## Band gaps of crystals of space group Pmmm that contain germanium

The table below lists band gaps for 13 crystals of space group Pmmm that contain germanium, calculated with PBE in GPAW 26.7.0. Before these calculations, the structures were relaxed with PBEsol, which is not the method used here. Unlike the other columns, the mean atomic mass was not calculated but derived from the formula.

```
crystal     mean atomic mass (u)  band gap (eV)
Si3GeO8                     23.7            3.7
SiGeO4                      27.5            3.0
ZnGeB4                      30.2            0.0
SiGeSn2O8                   38.8            1.1
HfSiGe2O8                   40.0            1.6
GeSnO4                      42.6            0.8
HfSiGeSnO8                  43.8            1.5
ZrHfGeSnO8                  49.1            1.4
V2SiGe                      50.6            0.0
ZrTi2NbGe4                  71.3            0.0
TiNbGe2                     71.5            0.0
V2GeSn                      73.3            0.0
V2GePb                      95.4            0.0
```

- For the 7 entries that contain oxygen, the mean band gap comes to 1.9 eV. The rest of the table averages 0.0 eV.
- As a tendency, the crystals whose band gap is larger show a lower mean atomic mass.
- Against the tendency, ZrHfGeSnO8 shows a larger band gap than ZnGeB4 (1.4 eV against 0.0 eV) together with a higher mean atomic mass (49.1 u against 30.2 u).

Band gaps from PBE generally come out smaller than experiment.